The gap between filled and empty levels, maximum shift of a host atom and outward shift of the neighbours given here for 8 hafnium vacancies are computed values. They come from PBE+D3(BJ) calculations carried out with VASP.

```
crystal,crystal structure,defect,gap between filled and empty levels (eV),max. shift of a host atom (Å),mean outward shift of neighbours (Å)
Hf2SeS3,P3m1,"Hf vacancy (next to 6 S), cell of 23 atoms",0.62,1.3,0.260
HfSe2,CdI2 type,"Hf vacancy, +1.5% biaxial strain in the (0001) plane, cell of 26 atoms",0.56,1.0,0.050
Zr2Hf3S10,P-3m1,"Hf vacancy (site 2 of 2), cell of 44 atoms",0.63,0.9,-0.255
ZrHf3SeS7,Cm,"Hf vacancy (site 3 of 3), cell of 23 atoms",0.64,0.9,0.020
Hf4Se7S,Cm,"Hf vacancy (site 3 of 4), cell of 23 atoms",0.43,0.9,-0.005
ZrHfSe2S2,P-3m1,"Hf vacancy, cell of 23 atoms",0.00,0.8,0.084
HfPtSe2S2,Pm,"Hf vacancy, cell of 23 atoms",0.00,0.5,-0.059
HfPtSnSe6,P3m1,"Hf vacancy, cell of 35 atoms",0.00,0.2,0.000
```

In this table, gap between filled and empty levels and maximum shift of a host atom mostly rise together. A few crystals may depart from this. The trend does not hold for the Hf vacancy in Zr2Hf3S10 and the Hf vacancy in HfSe2. The Hf vacancy in Zr2Hf3S10 has a larger gap between filled and empty levels than the Hf vacancy in HfSe2 (0.63 eV and 0.56 eV). Its maximum shift of a host atom of 0.9 Å is still smaller than the 1.0 Å of the Hf vacancy in HfSe2.